## Crystals of space group Pmc2_1 that contain carbon compared by volume per atom, formation energy and lattice parameter c

For 6 crystals of space group Pmc2_1 that contain carbon, the volume per atom, formation energy and lattice parameter c below were calculated with PBE in VASP 6.6.1. The formula alone fixes the mean atomic mass, so it is not a result of the calculations.

```
crystal	volume per atom (Å³)	mean atomic mass (u)	formation energy (eV/atom)	c (Å)
Ta2NbC3	12.1	81.81	-0.155	5.16
Fe6BC	9.6	44.74	-0.076	5.21
ErLuCo2C4	10.3	63.52	0.008	5.80
FeCoC2	8.1	34.70	0.517	6.88
SrMgC2O6	11.7	23.19	-2.112	6.90
SrCaC2O6	12.8	24.77	-2.305	7.42
```

The highest formation energy belongs to FeCoC2, at 0.517 eV/atom, and the lowest formation energy to SrCaC2O6, at −2.305 eV/atom. As a tendency, the formation energy is lower where the volume per atom is larger. The tendency does not hold for Ta2NbC3 against SrMgC2O6. With a volume per atom of 12.1 Å³ against 11.7 Å³, Ta2NbC3 still has a formation energy of −0.155 eV/atom, which is higher than the −2.112 eV/atom of SrMgC2O6.

With PBE, volumes usually come out slightly too large and densities slightly too low.